Mean nearest-neighbour distance, formation energy and minimum optical phonon frequency of crystals that contain lead

SevenNet calculations at the SevenNet-0+D3(BJ) level supplied the mean nearest-neighbour distance, formation energy and minimum optical phonon frequency of the 10 crystals that contain lead collected here.

```
crystal,mean nearest-neighbour distance (Å),formation energy (eV/atom),min. optical phonon at Γ (cm⁻¹)
Sc2ZrPbO6 (P4/mmm),2.142,-2.618,-277.18
CaZr2PbO6 (P4/mmm),2.250,-2.816,-203.80
ScNbPb2O6 (P4/mmm),2.159,-2.303,-192.87
Sr2ZrPbO6 (Fm-3m),2.261,-2.529,-187.49
ScTaPb2O6 (P4/mmm),2.151,-2.424,-142.95
LaNbPb2O6 (Pmm2),2.095,-2.220,-121.46
Sr2ZrPbO6 (Amm2),2.193,-2.529,-51.91
La2ZrPbO6 (P2_1/c),2.225,-2.940,-51.77
SiSnPb2O8 (Cmm2),1.939,-1.510,42.18
K2GePbO4 (C2),2.083,-1.681,52.91
```

A larger mean nearest-neighbour distance generally goes with a lower formation energy here, although individual crystals may not follow it. One pair that goes against it is ScNbPb2O6 and Sc2ZrPbO6. Although ScNbPb2O6 has the larger mean nearest-neighbour distance, 2.159 Å compared with 2.142 Å, its formation energy of -2.303 eV/atom is higher than the -2.618 eV/atom of Sc2ZrPbO6. Among the 5 crystals that contain zirconium, the mean formation energy is -2.686 eV/atom, compared with -2.028 eV/atom among the others. Imaginary phonon frequencies appear in the table as negative numbers. Any such entry means the structure, as shown, is not stable.